## Calculated band gap and surface energy of films that contain fluorine

Calculations with GPAW at the PBEsol level furnish the band gap and surface energy of the 9 films that contain fluorine collected in the following table.

```json
[
  {"crystal": "TiOF(0001)", "crystal structure": "R-3m", "film": "11.5 Å", "band gap (eV)": 0.0, "surface energy (J/m²)": 0.2},
  {"crystal": "BaZnAsF(100)", "crystal structure": "P4/nmm", "film": "6.3 Å", "band gap (eV)": 0.6, "surface energy (J/m²)": 0.7},
  {"crystal": "BaCdAsF(100)", "crystal structure": "P4/nmm", "film": "13.1 Å", "band gap (eV)": 1.0, "surface energy (J/m²)": 0.7},
  {"crystal": "CsF(110)", "crystal structure": "rock salt", "film": "12.6 Å", "band gap (eV)": 4.5, "surface energy (J/m²)": 0.3},
  {"crystal": "YOF(0001)", "crystal structure": "R-3m", "film": "18.8 Å", "band gap (eV)": 4.7, "surface energy (J/m²)": 1.1},
  {"crystal": "KF(110)", "crystal structure": "rock salt", "film": "3.8 Å", "band gap (eV)": 5.0, "surface energy (J/m²)": 0.4},
  {"crystal": "NaF(110)", "crystal structure": "rock salt", "film": "9.8 Å", "band gap (eV)": 5.0, "surface energy (J/m²)": 0.6},
  {"crystal": "Cs2SnF6(11-20)", "crystal structure": "P-3m1", "film": "12.6 Å", "band gap (eV)": 5.2, "surface energy (J/m²)": 0.3},
  {"crystal": "MgF2(100)", "crystal structure": "rutile", "film": "11.6 Å", "band gap (eV)": 6.5, "surface energy (J/m²)": 0.7}
]
```

Within this table, the surface energy and the band gap show no clear relation to one another. The extremes of band gap are found in MgF2(100) (6.5 eV) and TiOF(0001) (0.0 eV).